### Crystals that contain palladium: density and volume per atom

For 17 crystals that contain palladium we calculated density and volume per atom with PBEsol, using the unnamed code, and collected the results in the table. Mean atomic masses are listed for reference. They follow from the formula alone.

```
crystal              mean atomic mass (u)  density (g/cm³)  volume per atom (Å³)
MnFeNi5Pd (Immm)                     63.8             9.33                  11.4
LiMnPd2 (Heusler)                    68.7             8.39                  13.6
Ni3Pd (Cmmm)                         70.6            10.12                  11.6
Pd4PtRuSi6 (I-42m)                   74.2             7.89                  15.6
Ni6Cu2PdSn3 (P-3m1)                  78.5             9.97                  13.1
Ni8Pd3Pt (C2/m)                      82.0            11.38                  12.0
VPd2 (Immm)                          87.9            10.54                  13.8
PdSe2 (Pnnm)                         88.1             7.28                  20.1
Ta3PdSi4 (Pm)                        95.2            10.57                  15.0
TiPd7 (I4/mmm)                       99.1            11.34                  14.5
NbPd7 (I4/mmm)                      104.7            11.77                  14.8
CuPd2Sn3 (R-3c)                     105.4             9.06                  19.3
HfAlPd6 (P4/mmm)                    105.5            11.77                  14.9
InPd (WC type)                      110.6            10.29                  17.9
Li4AuPd3Pb4 (C222)                  114.4             9.33                  20.4
TaPd (P4/nmm)                       143.7            14.81                  16.1
Cd4AuPd3Pb4 (C222)                  149.6            11.52                  21.6
```

In most pairs, the crystal with the higher mean atomic mass also has the larger volume per atom. HfAlPd6 and PdSe2 go against this. The mean atomic mass is 105.5 u for HfAlPd6 and 88.1 u for PdSe2, while the volume per atom is 14.9 Å³ for HfAlPd6 and 20.1 Å³ for PdSe2, so HfAlPd6 has the smaller volume per atom despite its higher mean atomic mass. The same happens for TiPd7 and Pd4PtRuSi6. Although TiPd7 has the higher mean atomic mass of the two (99.1 u for TiPd7, 74.2 u for Pd4PtRuSi6), its volume per atom is smaller, with 14.5 Å³ against 15.6 Å³ for Pd4PtRuSi6. A mean volume per atom of 12.0 Å³ holds for the 4 crystals that contain nickel, compared with 16.7 Å³ for the others. Compare NbPd7 and CuPd2Sn3. Their mean atomic masses are nearly equal (104.7 u against 105.4 u), yet the volume per atom of NbPd7 is 14.8 Å³ and that of CuPd2Sn3 is 19.3 Å³.